**Formation energy, volume per atom and density for a set of crystals of space group R3m**

This table holds calculated values of the formation energy, volume per atom and density for 16 crystals of space group R3m. All calculations used SevenNet-l3i5 and were run in SevenNet.

<table>
<tr><th>crystal</th><th>formation energy (eV/atom)</th><th>volume per atom (Å³)</th><th>density (g/cm³)</th></tr>
<tr><td>YScGaInN4</td><td>-0.8041</td><td>12.36</td><td>6.3</td></tr>
<tr><td>SrHfO2F2</td><td>-3.5569</td><td>13.56</td><td>6.9</td></tr>
<tr><td>AlNiPtIr</td><td>-0.3119</td><td>13.96</td><td>14.1</td></tr>
<tr><td>TiNbPb2O6</td><td>-2.1169</td><td>13.29</td><td>8.1</td></tr>
<tr><td>Tl3Se3N</td><td>0.0204</td><td>27.24</td><td>7.5</td></tr>
<tr><td>Ta2Co9Mo</td><td>-0.2054</td><td>11.88</td><td>11.5</td></tr>
<tr><td>CuSbSe2</td><td>-0.0616</td><td>26.86</td><td>5.3</td></tr>
<tr><td>Ga5Sb4As</td><td>-0.1609</td><td>28.07</td><td>5.4</td></tr>
<tr><td>Ge4SeS7</td><td>-0.1708</td><td>20.52</td><td>4.0</td></tr>
<tr><td>Y2Sc2AlN5</td><td>-1.5897</td><td>12.22</td><td>5.0</td></tr>
<tr><td>Al2Ga3As4P</td><td>-0.4255</td><td>23.05</td><td>4.3</td></tr>
<tr><td>Ga2In2SbP3</td><td>-0.2381</td><td>25.74</td><td>4.7</td></tr>
<tr><td>Co2NiRuSi8</td><td>-0.4397</td><td>13.42</td><td>5.2</td></tr>
<tr><td>Zr2Hf3B4N</td><td>-0.7139</td><td>13.84</td><td>9.3</td></tr>
<tr><td>Ga4InSb5</td><td>-0.1168</td><td>31.12</td><td>5.3</td></tr>
<tr><td>YTaCu8Ag2</td><td>-0.0779</td><td>14.33</td><td>9.6</td></tr>
</table>

In most cases, the crystal with the larger volume per atom also has the higher formation energy. Against the tendency, the formation energy of SrHfO2F2 is lower than that of Ta2Co9Mo (-3.5569 eV/atom against -0.2054 eV/atom), even though SrHfO2F2 has the larger volume per atom (13.56 Å³ against 11.88 Å³).